## Band gap, mean nearest-neighbour distance and elastic constant C11 of crystals of space group Fd-3m

The table lists the band gap, mean nearest-neighbour distance and elastic constant C11 of 7 crystals of space group Fd-3m, calculated with PBE in the unnamed code.

| crystal | band gap (eV) | mean nearest-neighbour distance (Å) | C11 (GPa) |
|---|---|---|---|
| MnO2 | 0.59 | 1.92 | 168.18 |
| Ti2C | 0.00 | 2.11 | 201.38 |
| TaAgO3 | 0.96 | 2.13 | 190.45 |
| MnS2 | 0.00 | 2.34 | 68.17 |
| MnSe2 | 0.00 | 2.48 | 51.47 |
| MnTe2 | 0.00 | 2.69 | 39.84 |
| Ge3Sb4 | 0.00 | 2.75 | 48.30 |

In most cases, the mean nearest-neighbour distance is smaller where the elastic constant C11 is higher. Ti2C and MnO2 depart from this tendency. Ti2C has the higher elastic constant C11 (201.38 GPa against 168.18 GPa), yet its mean nearest-neighbour distance (2.11 Å) is larger than that of MnO2 (1.92 Å). For the 4 crystals that contain manganese, the elastic constant C11 averages 81.92 GPa. The other crystals average 146.71 GPa.